# Calculated volume per atom and density of crystals that contain oxygen

For 11 crystals that contain oxygen I ran PBEsol calculations in VASP. The table shows the resulting volume per atom and density.

```
crystal           volume per atom (Å³)  density (g/cm³)
AgO (Cccm)                        14.2             7.22
AgO2 (fluorite)                   10.8             7.13
Zr2O (rutile)                     15.6             7.04
LiLa2VO6 (Fm-3m)                  11.0             6.53
SnO2 (R-3m)                       12.9             6.44
BaSrO2 (R-3m)                     19.0             5.63
SiO (WC type)                      9.5             3.84
TiO2 (R-3m)                       14.1             3.13
Si3O (P6_322)                     13.6             3.07
SiO2 (P6_222)                     13.8             2.40
CSO (R3m)                         22.5             1.48
```

Of all the entries, CSO comes out with the largest volume per atom (22.5 Å³), while the smallest volume per atom belongs to SiO (9.5 Å³). For these entries the volume per atom and the density look unrelated, at least without a clear trend one way or the other. The relation is simple: density equals mean atomic mass over volume per atom, and with u and Å³ the conversion to g/cm³ is a factor of 1.6605. The volume per atom of AgO (14.2 Å³) is very close to that of TiO2 (14.1 Å³). Their density is not: I get 7.22 g/cm³ and 3.13 g/cm³.